Calculated electron affinity, band gap and mean nearest-neighbour distance of films that contain sulfur

The table lists the electron affinity, band gap and mean nearest-neighbour distance of 9 films that contain sulfur, calculated with PBE in VASP 6.6.1.

| crystal | crystal structure | film | electron affinity (eV) | band gap (eV) | mean nearest-neighbour distance (Å) |
|---|---|---|---|---|---|
| Rh2S3(0001) | R-3c | 10.6 Å | 4.83 | 0.374 | 2.2950 |
| In4SeS5(100) | C2 | 14.6 Å | 5.44 | 0.514 | 2.5718 |
| PbSnS2(10-10) | R-3m | 4.8 Å | 4.08 | 0.846 | 2.6385 |
| ZnCdHgS3(010) | Cm | 6.1 Å | 4.29 | 1.552 | 2.3882 |
| GaAuTeS(11-20) | R3m | 4.3 Å | 3.71 | 1.827 | 2.3946 |
| CdZnS2(11-20) | P3m1 | 8.0 Å | 4.03 | 2.109 | 2.3614 |
| ZnS(10-10) | wurtzite | 16.7 Å | 3.86 | 2.155 | 2.3208 |
| MgZnSeS(11-20) | P3m1 | 16.1 Å | 3.80 | 2.183 | 2.4130 |
| Li2S(111) | antifluorite | 6.6 Å | 1.20 | 3.544 | 2.4325 |

Electron affinity ranges from 1.20 eV for Li2S(111) to 5.44 eV for In4SeS5(100). The tendency is clear but not strict: a larger electron affinity usually means a smaller band gap. ZnS(10-10) and GaAuTeS(11-20) do not fit. The electron affinity is larger for ZnS(10-10) (3.86 eV against 3.71 eV), while the band gap of ZnS(10-10) is larger (2.155 eV against 1.827 eV).